Results for crystals of space group P4/mmm that contain carbon: lattice parameter c, density, density of states near the Fermi level and mean nearest-neighbour distance

Here we collect lattice parameter c, density, density of states near the Fermi level and mean nearest-neighbour distance of 9 crystals of space group P4/mmm that contain carbon, each value calculated with rev-vdW-DF2 using CP2K.

```
crystal  c (Å)  density (g/cm³)  DOS within 0.2 eV of the Fermi level (states/eV per atom)  mean nearest-neighbour distance (Å)
TiAlC2   4.325             4.10                                                        0.5                               2.1504
ZrTiC2   4.527             5.78                                                        0.2                               2.2636
TiNbCN   4.372             6.62                                                        0.4                               2.1862
ZrNbC2   4.578             7.13                                                        0.3                               2.2890
ZrNbCN   4.517             7.38                                                        0.4                               2.2583
ZrHfC2   4.671             9.57                                                        0.1                               2.3355
HfNbCN   4.477            10.73                                                        0.4                               2.2387
Hf2CN    4.569            13.32                                                        0.2                               2.2845
HfTaC2   4.516            13.76                                                        0.3                               2.2578
```

Ordering by mean nearest-neighbour distance reproduces the order by lattice parameter c exactly, entry for entry. For the 3 entries that contain titanium, the mean lattice parameter c comes to 4.408 Å. The other entries give 4.555 Å.